Computed formation energy and degree of spin polarisation near the Fermi level across crystals of space group I-4m2

This entry collects 12 crystals of space group I-4m2. For each one, the formation energy and degree of spin polarisation near the Fermi level were calculated with PBEsol, and the runs were done in GPAW 26.7.0.

| crystal | formation energy (eV/atom) | degree of spin polarisation (%) |
|---|---|---|
| CoNi2Pd | 0.0455 | 74.2 |
| Ni2PdPt | -0.0075 | 65.1 |
| ZrMnC | -0.0960 | 9.1 |
| BaNbMnBi2 | -0.1098 | 39.7 |
| HfCoWSi2 | -0.3446 | 35.4 |
| BaNbMnSb2 | -0.3468 | 29.4 |
| SrMnAgAs2 | -0.4486 | 50.3 |
| CaMnFeAs2 | -0.5357 | 38.6 |
| BaCoPdAs2 | -0.6211 | 6.2 |
| BaNbMnAs2 | -0.6543 | 25.4 |
| BaNbMnP2 | -0.8196 | 25.1 |
| NbVO4 | -2.5142 | 89.8 |

The degree of spin polarisation near the Fermi level does not appear to depend in any clear way on the formation energy for these crystals. In BaNbMnP2 25.1 %, BaNbMnAs2 25.4 %, BaNbMnSb2 29.4 %, BaNbMnBi2 39.7 %, a single element moves down its group from one entry to the next, and each step brings a rise in the degree of spin polarisation near the Fermi level. A mean degree of spin polarisation near the Fermi level of 25.2 % is found for the 5 crystals that contain barium, against 51.8 % for the remaining ones.